**Results for crystals of space group Fmm2 that contain molybdenum: formation energy, longitudinal speed of sound, transverse speed of sound and mean nearest-neighbour distance**

This table holds formation energy, longitudinal speed of sound, transverse speed of sound and mean nearest-neighbour distance of 6 crystals of space group Fmm2 that contain molybdenum, all worked out by calculation in UPET with PET-OMat-S.

| crystal | formation energy (eV/atom) | longitudinal speed of sound (km/s) | transverse speed of sound (km/s) | mean nearest-neighbour distance (Å) |
|---|---|---|---|---|
| TaW3Mo | −0.050 | 5.0 | 2.6 | 2.7454 |
| TiTaAl9Mo | −0.349 | 7.0 | 4.2 | 2.6901 |
| Mo10Si3Ge3 | −0.238 | 6.4 | 3.5 | 2.5419 |
| Cr2WMoN4 | −0.434 | 7.3 | 3.8 | 2.0981 |
| Nb3W2Mo2 | −0.021 | 5.2 | 2.5 | 2.7513 |
| W2MoSi4Ge2 | −0.226 | 6.4 | 3.9 | 2.6180 |

- The tendency is for the transverse speed of sound to be higher in crystals whose longitudinal speed of sound is higher.
- Cr2WMoN4 goes against this. Its longitudinal speed of sound is higher than that of TiTaAl9Mo (7.3 km/s against 7.0 km/s), yet its transverse speed of sound is lower (3.8 km/s against 4.2 km/s).
- TiTaAl9Mo has the highest transverse speed of sound in the table, at 4.2 km/s, and Nb3W2Mo2 the lowest, at 2.5 km/s.

Calculations of this kind do not show whether all of these crystals can be made. Some exist only on paper.